# Crystals of two elements: band gaps

Listed below are the band gaps of 7 crystals of two elements, as calculated with WC in Quantum ESPRESSO. For the crystal structures, a prior relaxation with r2SCAN was used. The column for mean atomic mass comes straight from the formula of each crystal, not from the calculations.

| crystal | band gap (eV) | mean atomic mass (u) |
|---|---|---|
| BiBr3 (P6_3/m) | 2.61 | 112.2 |
| CdS (zinc blende) | 0.89 | 72.2 |
| Zr3N4 (I-43d) | 0.62 | 47.1 |
| ZnO (P6_3mc) | 0.63 | 40.7 |
| VN (rock salt) | 0.00 | 32.5 |
| Al5Ni (I4/mcm) | 0.00 | 32.3 |
| Ca2N (R-3m) | 0.00 | 31.4 |

Sorting by mean atomic mass brings out a trend: the band gap is mostly larger where the mean atomic mass is higher, even if not in every case. Not every pair follows this. Zr3N4 has a higher mean atomic mass than ZnO, 47.1 u against 40.7 u, yet its band gap is smaller: 0.62 eV against 0.63 eV. Of the entries, 3 contain nitrogen. Their mean band gap is 0.21 eV, while the remaining crystals average 1.03 eV.